### Computed density of states near the Fermi level and work function: films with (10-10) faces

Below are density of states near the Fermi level and work function of 16 films with (10-10) faces, all computed with vdW-DF-cx using SIESTA. All crystal structures had been relaxed with PBEsol before these calculations.

| crystal | crystal structure | film | DOS within 0.2 eV of the Fermi level (states/eV per atom) | work function (eV) |
|---|---|---|---|---|
| Mn2ZnO6(10-10) | P-31m | 12.4 Å | 0.294 | 6.9 |
| Ni(10-10) | hcp | 10.6 Å | 1.890 | 4.8 |
| TaSiC2(10-10) | P6_3mc | 13.9 Å | 0.247 | 4.7 |
| Al3Pt2(10-10) | P-3m1 | 7.3 Å | 0.264 | 4.6 |
| TiPdGe(10-10) | P-62m | 3.8 Å | 1.267 | 4.5 |
| VCrSe2(10-10) | P-3m1 | 6.3 Å | 0.804 | 4.5 |
| CrAg2O2(10-10) | – | 10 Å, Ag at the surface | 0.296 | 4.4 |
| VMoC2(10-10) | R-3m | 4.3 Å | 0.544 | 4.4 |
| CoCu2Au3Sn6(10-10) | P-3m1 | 7.2 Å | 0.586 | 4.2 |
| CuAu2Sn3(10-10) | P-3m1 | 7.4 Å | 0.547 | 4.2 |
| ZrTa2C3(10-10) | P-3m1 | 8.3 Å | 0.335 | 4.1 |
| In3Ag2(10-10) | P-3m1 | 12.2 Å | 0.475 | 4.0 |
| RhPb(10-10) | P6/mmm | 16.4 Å | 0.530 | 3.9 |
| TiC(10-10) | P6_3/mmc | 9.3 Å | 0.147 | 3.5 |
| Zr2HfN3(10-10) | P-3m1 | 5.5 Å | 0.477 | 3.4 |
| CaLi2(10-10) | P6_3/mmc | 10.6 Å | 0.743 | 1.8 |

Ni(10-10) shows the highest density of states near the Fermi level here (1.890 states/eV per atom), while TiC(10-10) shows the lowest (0.147 states/eV per atom). In this set, the work function does not follow the density of states near the Fermi level in any clear way. With almost equal densities of states near the Fermi level of 0.294 states/eV per atom and 0.296 states/eV per atom, Mn2ZnO6(10-10) and CrAg2O2(10-10) still differ clearly in work function: 6.9 eV against 4.4 eV.